Using MACE with MACE-MPA-0, I obtained elastic constant C44, Poisson's ratio and elastic constant C12 for 6 crystals of space group I-42d. These are listed in the table.

| crystal | C44 (GPa) | Poisson's ratio | C12 (GPa) |
|---|---|---|---|
| LiBS2 | 54.14 | 0.289 | 44.38 |
| MgSiAs2 | 37.74 | 0.336 | 62.74 |
| MgGeAs2 | 29.20 | 0.341 | 52.85 |
| MgSnAs2 | 22.29 | 0.361 | 47.59 |
| SiSe2 | 21.43 | 0.240 | 1.82 |
| ZnCl2 | 6.60 | 0.240 | 0.86 |

The series MgSiAs2 0.336, MgGeAs2 0.341, MgSnAs2 0.361 shows the Poisson's ratio rising at each step down the group. Crystals with a higher Poisson's ratio mostly have a higher elastic constant C12 as well. An exception is MgSnAs2: its Poisson's ratio (0.361) is higher than that of MgSiAs2 (0.336), yet its elastic constant C12 (47.59 GPa) is lower than that of MgSiAs2 (62.74 GPa).